## Computed band gap, density and mean nearest-neighbour distance of crystals with the zinc-blende structure

The table below lists band gap, density and mean nearest-neighbour distance for 8 crystals with the zinc-blende structure. All values were calculated with WC in ABINIT 10.8.3.

| crystal | band gap (eV) | density (g/cm³) | mean nearest-neighbour distance (Å) |
|---|---|---|---|
| SnC | 0.702 | 6.8 | 2.1818 |
| BeSe | 2.460 | 4.3 | 2.2228 |
| SiSn | 0.440 | 4.5 | 2.5969 |
| GeSn | 0.000 | 5.5 | 2.6503 |
| SiC | 1.275 | 3.2 | 1.8856 |
| ZnS | 2.046 | 4.2 | 2.3191 |
| GePb | 0.000 | 7.3 | 2.7422 |
| TaGe | 0.000 | 8.7 | 2.5056 |

GePb has the largest mean nearest-neighbour distance in the table, at 2.7422 Å. SiC has the smallest, at 1.8856 Å. In most cases, a larger band gap goes with a smaller mean nearest-neighbour distance.

BeSe and SiC do not fit. With 2.460 eV against 1.275 eV, BeSe has the larger band gap. Its mean nearest-neighbour distance, 2.2228 Å, is nonetheless larger than that of SiC, 1.8856 Å. Compare also ZnS with SnC. The band gap is larger for ZnS (2.046 eV) than for SnC (0.702 eV). The mean nearest-neighbour distance does not follow. It is larger for ZnS (2.3191 Å) than for SnC (2.1818 Å).